Crystals that contain hafnium, with band gap and mean nearest-neighbour distance

Given below are band gap and mean nearest-neighbour distance of 10 crystals that contain hafnium, as calculated with PW91 using GPAW 26.7.0. The mean atomic mass column is fixed by composition and is not a result of the calculations.

| crystal | band gap (eV) | mean nearest-neighbour distance (Å) | mean atomic mass (u) |
|---|---|---|---|
| KScHfSnO6 (Pm) | 2.622 | 2.079 | 47.7 |
| Zr3HfC4 (Pm-3m) | 0.000 | 2.345 | 62.5 |
| SrHfO3 (cubic perovskite) | 3.733 | 2.247 | 62.8 |
| Hf2TiSi6 (C222) | 0.000 | 2.630 | 63.7 |
| HfO2 (P4_2/nmc) | 4.590 | 2.078 | 70.2 |
| HfPbO3 (cubic perovskite) | 2.382 | 2.254 | 86.7 |
| Zr3HfSe8 (P-4m2) | 0.381 | 2.688 | 90.3 |
| HfC (rock salt) | 0.000 | 2.328 | 95.3 |
| HfNi2 (cubic Laves) | 0.000 | 2.590 | 98.6 |
| HfOs (CsCl type) | 0.000 | 2.822 | 184.4 |

The mean nearest-neighbour distance ranges from 2.078 Å for HfO2 to 2.822 Å for HfOs. Where the mean nearest-neighbour distance is larger, the band gap is usually smaller.

Against this trend, the band gap of Zr3HfSe8 (0.381 eV) is larger than that of Zr3HfC4 (0.000 eV), even though the mean nearest-neighbour distance of Zr3HfSe8 (2.688 Å) is larger than that of Zr3HfC4 (2.345 Å). KScHfSnO6 and HfO2 have nearly the same mean nearest-neighbour distance (2.079 Å and 2.078 Å), but their band gap differs clearly: 2.622 eV against 4.590 eV.